Table of density and mean nearest-neighbour distance for crystals of space group Cm

We calculated the density and mean nearest-neighbour distance of 11 crystals of space group Cm with PET-OMAD-S, using UPET, and collected the results in the table below.

\begin{tabular}{lrr}
\hline
crystal & density (g/cm³) & mean nearest-neighbour distance (Å) \\
\hline
AlGa3P4 & 3.70 & 2.35 \\
AlGa3AsP3 & 4.03 & 2.37 \\
Al7InSb7As & 4.42 & 2.61 \\
Zn3SeS2 & 4.64 & 2.34 \\
Al3GaInSb5 & 4.84 & 2.67 \\
YScGa4N6 & 5.42 & 1.98 \\
ScGa5N6 & 5.59 & 1.95 \\
Cu2HgSiTeSeS2 & 6.03 & 2.31 \\
Zr3Nb3CN5 & 7.85 & 2.19 \\
Co3SiSn3 & 8.23 & 2.40 \\
Cu3Ag2Pt & 12.01 & 2.60 \\
\hline
\end{tabular}

Comparing the mean nearest-neighbour distance with the density across the table shows no clear pattern. Looking at the mean nearest-neighbour distance, Al3GaInSb5 comes out on top with 2.67 Å, and ScGa5N6 comes last with 1.95 Å. The mean nearest-neighbour distance barely differs between Al7InSb7As (2.61 Å) and Cu3Ag2Pt (2.60 Å), yet the density is 4.42 g/cm³ for the first and 12.01 g/cm³ for the second. Keep in mind that these calculations say nothing about whether each crystal can actually be made. Some are known only on paper.